The table lists the band gaps of 9 crystals of two elements, calculated with PBEsol0 in VASP. The calculations used structures previously relaxed with r2SCAN. Mean atomic masses were determined from the formulas and are not computed results.

| crystal | structure | band gap (eV) | mean atomic mass (u) |
|---|---|---|---|
| CdH2 | fluorite | 0.00 | 38 |
| GeC | P3m1 | 3.57 | 42 |
| AlN | zinc blende | 5.19 | 20 |
| ZrO2 | fluorite | 5.71 | 41 |
| CdF2 | fluorite | 5.78 | 50 |
| NaBr | rock salt | 5.99 | 51 |
| HfO2 | fluorite | 6.13 | 70 |
| ZrO2 | Pca2_1 | 6.20 | 41 |
| HfO2 | Pca2_1 | 6.72 | 70 |

Across the table, band gap and mean atomic mass tend to increase together: crystals with a larger band gap mostly have a higher mean atomic mass. ZrO2 (Pca2_1) and CdF2 depart from this tendency. ZrO2 (Pca2_1) has the larger band gap (6.20 eV against 5.78 eV), yet its mean atomic mass (41 u) is lower than that of CdF2 (50 u). HfO2 (fluorite) (6.13 eV) and ZrO2 (Pca2_1) (6.20 eV) are nearly matched in band gap. Their mean atomic mass, by contrast, is 70 u and 41 u, respectively.